The table lists the density, volume per atom and density of states near the Fermi level of 6 crystals of space group P-6m2 that contain bromine, calculated with PBE+D3(BJ) in GPAW.

```
crystal,density (g/cm³),volume per atom (Å³),DOS within 0.2 eV of the Fermi level (states/eV per atom)
VInP2Br2,4.70,22.83,0.58
VSbP2Br2,4.73,23.10,0.57
MoPBr,6.42,17.85,0.89
TaFeP2Br2,7.02,18.07,0.53
NbBi2SbBr2,8.48,25.87,0.50
WAsBr,9.78,19.17,0.75
```

Crystals with a higher density of states near the Fermi level tend to have a smaller volume per atom. Exceptions exist. One is VInP2Br2, whose density of states near the Fermi level of 0.58 states/eV per atom is higher than the 0.53 states/eV per atom of TaFeP2Br2, while its volume per atom of 22.83 Å³ is larger than the 18.07 Å³ of TaFeP2Br2.